# Volume per atom, formation energy and maximum atomic spin moment across crystals that contain copper

What follows are the calculated volume per atom, formation energy and maximum atomic spin moment of 12 crystals that contain copper. The method was WC, and the program was SIESTA.

```
crystal       structure  volume per atom (Å³)  formation energy (eV/atom)  max. spin moment of an atom (μB)
NiCu                 C2                10.800                       0.043                             0.237
Al2Ni2Cu3Ag3         Pm                13.686                       0.096                             0.237
NiCu             P4/nmm                10.815                       0.024                             0.388
Cu2F3              R-3c                11.595                      −1.320                             0.401
Zn4CdCuO6            R3                12.231                      −1.316                             0.544
NiCuO2             R-3m                10.142                      −0.762                             0.785
CoCu          CsCl type                10.968                       0.284                             1.440
V2CuSe4          spinel                19.983                      −0.561                             1.829
CoCu2SnS4          Fmm2                19.019                      −0.318                             1.950
CuCrO2             R-3m                10.744                      −1.512                             2.797
Cr2CuSe4         spinel                19.711                      −0.456                             3.016
MnCuO2             C2/m                11.294                      −1.259                             3.670
```

The maximum atomic spin moment and the volume per atom do not follow each other in any obvious way. The 4 crystals that contain oxygen have a mean volume per atom of 11.103 Å³. The others average 14.572 Å³. V2CuSe4 has the largest volume per atom in the table. The smallest belongs to NiCuO2.